TPSS calculations in VASP 6.6.1 gave the volume per atom, density, formation energy and effective hole mass listed here for 10 crystals that contain silicon.

| crystal | volume per atom (Å³) | density (g/cm³) | formation energy (eV/atom) | hole mass (mₑ) |
|---|---|---|---|---|
| Y2SiGeO7 (Cm) | 13.7 | 4.30 | -3.004 | 2.90 |
| TiSiO4 (Cmmm) | 9.3 | 4.18 | -2.848 | 1.76 |
| MgSiO3 (R3c) | 8.5 | 3.93 | -2.736 | 1.79 |
| Ga2Si2O7 (C2/m) | 10.6 | 4.40 | -2.384 | 1.53 |
| SiGe2SnO8 (Imm2) | 9.9 | 5.86 | -1.914 | 1.33 |
| Zr3Si3N8 (R3) | 11.9 | 4.70 | -1.144 | 1.55 |
| HfSi4GeN8 (R3m) | 9.5 | 5.92 | -0.814 | 0.63 |
| TiSi2C3 (P6_3mc) | 11.3 | 3.43 | -0.232 | 0.80 |
| HfSi2C3 (P6_3mc) | 12.2 | 6.15 | -0.161 | 0.50 |
| ZrSiC2 (P3m1) | 13.4 | 4.44 | -0.097 | 0.38 |

The effective hole mass ranges from 0.38 mₑ for ZrSiC2 to 2.90 mₑ for Y2SiGeO7. In most cases, a crystal with a higher formation energy has a smaller effective hole mass. One exception is MgSiO3 compared with TiSiO4: a higher formation energy (-2.736 eV/atom against -2.848 eV/atom), but a larger effective hole mass (1.79 mₑ against 1.76 mₑ).